**Maximum zone-centre phonon frequency without LO shift and band gap of crystals that contain lead**

Calculations with PBEsol in VASP 6.6.1 gave maximum zone-centre phonon frequency without LO shift and band gap for 8 crystals that contain lead, as tabulated below. Calculations like these say nothing about whether every crystal here can be made, and some are known only on paper.

```
crystal	max. phonon at Γ, no LO shift (cm⁻¹)	band gap (eV)
Hf2SnPbO6 (P4/mmm)	782.89	1.99
BaPbBr6 (R-3m)	159.71	0.00
SnPbC2 (P3m1)	624.43	0.00
Li2CuPb (F-43m)	358.88	0.00
ZrHfPb2O6 (Fm-3m)	846.64	2.37
NbGaPb2O6 (Amm2)	703.04	2.03
Pb4Bi2O (I4/mmm)	146.02	0.00
Pb2TeSe (P3m1)	121.05	0.84
```

- The 4 crystals that contain oxygen have a mean band gap of 1.60 eV. The others average 0.21 eV.
- In most pairs of crystals, the one with the higher maximum zone-centre phonon frequency without LO shift also has the larger band gap.
- An exception: SnPbC2 has a maximum zone-centre phonon frequency without LO shift of 624.43 cm⁻¹ against 121.05 cm⁻¹ for Pb2TeSe, so the higher value, but a band gap of 0.00 eV against 0.84 eV, which is smaller.